### Calculated minimum direct gap, mean nearest-neighbour distance and minimum optical phonon frequency for crystals that contain oxygen

The table lists 8 crystals that contain oxygen with their minimum direct gap, mean nearest-neighbour distance and minimum optical phonon frequency. All values were calculated with LDA in GPAW.

| crystal | minimum direct gap (eV) | mean nearest-neighbour distance (Å) | min. optical phonon at Γ (cm⁻¹) |
|---|---|---|---|
| ScAlO3 (R32) | 4.545 | 1.94 | 216.2 |
| ZrHfO4 (P-4m2) | 4.344 | 2.05 | 117.0 |
| MgHfO3 (P4mm) | 2.274 | 2.00 | 64.1 |
| Ca2TaAlO6 (P4/mmm) | 2.261 | 2.01 | −124.1 |
| SrTiO3 (R3m) | 2.220 | 2.07 | 50.4 |
| Ca2ScTaO6 (P4/mmm) | 1.892 | 2.08 | −145.3 |
| ZrGe2SnO6 (Fm-3m) | 1.675 | 2.16 | −270.7 |
| Ba2TaAlO6 (P4/mmm) | 1.215 | 2.11 | 106.8 |

Of all entries, ScAlO3 has the largest minimum direct gap (4.545 eV). At the other end stands Ba2TaAlO6, with 1.215 eV. Crystals with a larger mean nearest-neighbour distance tend to have a smaller minimum direct gap. The rule is not strict. Compare ZrHfO4 and MgHfO3. The mean nearest-neighbour distance of ZrHfO4 is larger, at 2.05 Å against 2.00 Å. Yet its minimum direct gap is larger: 4.344 eV against 2.274 eV. We may divide the table into two groups. The 3 crystals that contain tantalum have a mean minimum direct gap of 1.789 eV. The others have one of 3.012 eV. A negative entry among the phonon frequencies marks an imaginary frequency. Its presence indicates that the structure, as given, is not stable.